We report the band gap and ionisation energy of 9 films that contain yttrium, calculated at the PBE0@PBE level with GPAW. Structural relaxation was carried out beforehand at the PBE level.

```
crystal	crystal structure	film	band gap (eV)	ionisation energy (eV)
YAl2InN4(11-20)	P3m1	6.8 Å	3.16	5.646
Y2SeO2(11-20)	P-3m1	7.7 Å	3.89	5.440
LaLu2YO6(11-20)	–	8 Å, Y at the surface	4.92	6.125
LaYO3(11-20)	P3m1	3.8 Å	5.05	5.998
YAlO3(11-20)	R-3c	8.0 Å	6.25	8.048
Y2Si2O7(110)	C2/m	16.3 Å	6.66	8.035
YClO(100)	P4/nmm	3.9 Å	7.28	8.814
NaYF4(11-20)	R-3m	7.9 Å	9.05	9.918
YF3(010)	Pnma	3.5 Å	9.84	11.367
```

In broad terms, the band gap tends to be larger where the ionisation energy is higher. YAl2InN4(11-20) and Y2SeO2(11-20) run counter to this tendency. The ionisation energy of YAl2InN4(11-20) (5.646 eV) exceeds that of Y2SeO2(11-20) (5.440 eV), whereas the band gap of YAl2InN4(11-20) (3.16 eV) is smaller than that of Y2SeO2(11-20) (3.89 eV). Averaged over the 6 crystals that contain oxygen, the ionisation energy is 7.077 eV. For the other crystals the mean is 8.977 eV.